Crystals that contain arsenic: density, formation energy and volume per atom

Listed here are 13 crystals that contain arsenic together with their density, formation energy and volume per atom. The values come from PBEsol calculations run in CP2K. Unlike the other columns, the mean atomic mass is taken from the formula, not calculated.

```
crystal               density (g/cm³)  formation energy (eV/atom)  volume per atom (Å³)  mean atomic mass (u)
AlIn3BiAs3 (R3m)                5.604                      -0.094                29.826                   101
GaIn6As6N (R3m)                 5.491                      -0.010                26.399                    87
AlIn4As5 (R3m)                  5.145                      -0.219                27.785                    86
In6SbAsP2N2 (P3m1)              5.628                       0.113                23.985                    81
Al2In4B2Sb3As5 (Pm)             5.193                       0.060                25.475                    80
Zn2Si2Sb3As (C2)                4.950                       0.040                26.295                    78
In3AsPN (P3m1)                  5.563                       0.062                23.101                    77
KCdAs (P4/nmm)                  4.621                      -0.402                27.124                    75
AlSbAs2 (Pmn2_1)                4.480                      -0.076                27.670                    75
Al2Ga3InAs6 (Cm)                4.724                      -0.308                24.239                    69
AlInAsP (I2_12_12_1)            4.206                      -0.347                24.450                    62
Al10GaInAs12 (Amm2)             3.931                      -0.385                23.821                    56
Al5GaAs6 (P3m1)                 3.867                      -0.400                23.408                    55
```

Crystals with a higher mean atomic mass tend to have a higher density as well. The trend does not hold for AlIn4As5 and In3AsPN. Although AlIn4As5 has a higher mean atomic mass (86 u versus 77 u), its density is lower, at 5.145 g/cm³ compared with 5.563 g/cm³. AlIn4As5 is the less dense of the two even though its atoms are heavier. The reason is that they take up more room, 27.785 Å³ per atom against 23.101 Å³ for In3AsPN, and density is mean atomic mass over volume per atom. A further case is GaIn6As6N compared with In6SbAsP2N2. Although GaIn6As6N has the higher mean atomic mass (87 u versus 81 u), its density is lower, at 5.491 g/cm³ versus 5.628 g/cm³. The density is highest for In6SbAsP2N2 and lowest for Al5GaAs6, with values of 5.628 g/cm³ and 3.867 g/cm³.